### Calculated elastic constant C12 and maximum zone-centre phonon frequency without LO shift across crystals of three elements

We run the unnamed code with HISS on 8 crystals of three elements and report their calculated elastic constant C12 and maximum zone-centre phonon frequency without LO shift in the table.

```
crystal,structure,C12 (GPa),"max. phonon at Γ, no LO shift (cm⁻¹)"
Y3GaO,Pm-3m,55.88,437.13
Mg2Sc6N,Fm-3m,45.51,387.83
Mg2Sc6O,Fm-3m,48.48,334.31
Mg2Sc6C,Fm-3m,48.33,501.69
Y3InO,Pm-3m,58.48,389.67
Y3AlO,Pm-3m,55.18,420.47
Ti3AsO2,P-3m1,266.77,438.96
Al2CuIr,Heusler,174.10,323.31
```

The table places Ti3AsO2 at the top in elastic constant C12, with 266.77 GPa, and Mg2Sc6N at the bottom, with 45.51 GPa. We find no clear link between the maximum zone-centre phonon frequency without LO shift and the elastic constant C12 in this set. A maximum zone-centre phonon frequency without LO shift of 437.13 cm⁻¹ for Y3GaO and 438.96 cm⁻¹ for Ti3AsO2 puts the two close together, but the elastic constant C12 sets them apart: 55.88 GPa against 266.77 GPa.